**Crystals of space group Amm2: effective hole mass, volume per atom and minimum direct gap**

Below are 14 crystals of space group Amm2 with their effective hole mass, volume per atom and minimum direct gap. The values come from PBE calculations run in VASP. Unlike the other columns, the mean atomic mass needs no calculation. The formula fixes it.

```
crystal,mean atomic mass (u),hole mass (mₑ),volume per atom (Å³),minimum direct gap (eV)
MgCd3Te4,109.0,0.20,35.79,0.92
Zr3HfSe8,90.3,0.27,24.18,0.47
ZrHfPb2O6,78.0,0.61,14.78,2.90
Al4Sb3P,63.0,0.18,27.68,0.32
Al4SbAs3,56.8,0.21,25.16,0.71
Al3GaSbAs2P,56.7,0.16,24.38,0.65
KLaZr2O6,45.6,1.47,14.51,3.59
Mg2Zn2SeS3,44.3,0.50,22.47,2.10
Sr2TiSnO6,43.8,1.19,13.23,3.09
Ca2TiPbO6,43.1,1.06,14.49,1.10
Li2NbBiO6,41.2,3.28,15.38,0.42
NaLuTi2O6,39.0,1.55,11.84,2.96
Na2CuAgO4,35.2,2.19,14.74,0.71
Ca3Ti2SnO9,31.9,2.55,15.30,3.05
```

The minimum direct gap mostly runs against the volume per atom. A larger volume per atom usually comes with a smaller minimum direct gap. Compare MgCd3Te4 with Li2NbBiO6. With 35.79 Å³ against 15.38 Å³, MgCd3Te4 has the larger volume per atom. Its minimum direct gap, however, is larger, at 0.92 eV against 0.42 eV. Ca3Ti2SnO9 and Ca2TiPbO6 form a further exception. For Ca3Ti2SnO9 the volume per atom is 15.30 Å³ and for Ca2TiPbO6 it is 14.49 Å³, so Ca3Ti2SnO9 has the larger volume per atom. Even so, the minimum direct gap of Ca3Ti2SnO9, 3.05 eV, is larger than that of Ca2TiPbO6, 1.10 eV.